Below you'll find distance to the site's neighbours and change in volume per atom for 10 point defects in crystals that contain magnesium. These are calculated values (r2SCAN, run in VASP).

| crystal | crystal structure | defect | mean distance to neighbours (Å) | change in volume (%) |
|---|---|---|---|---|
| MgZn4O5 | Cm | 6.67% N | 1.95 | 0.0 |
| MgHgSe2 | P3m1 | 25% Sb | 2.81 | 5.0 |
| MgCdHgTe3 | P3m1 | Li-doped, cell of 36 atoms | 2.75 | −1.0 |
| MgCr2S4 | spinel | 25% Pd | 2.46 | 0.5 |
| Mg | hcp | Pb-doped, cell of 36 atoms | 3.20 | 0.7 |
| BaMg2Bi2 | P-3m1 | As-doped, cell of 30 atoms | 2.76 | −1.8 |
| Mg2Zn2CdO5 | Cm | 25% Y | 2.15 | 5.5 |
| MgCd2S3 | Pmn2_1 | 16.7% Sb | 2.82 | 4.4 |
| MgCr2O4 | spinel | 25% Mn | 2.03 | 0.7 |
| Mg2V2O7 | P-1 | 3.57% As | 1.78 | 1.6 |

The distance to the site's neighbours ranges from 1.78 Å for Mg2V2O7 with 3.57% As up to 3.20 Å for Pb-doped Mg. I don't see any clear relation between the change in volume per atom and the distance to the site's neighbours in this table.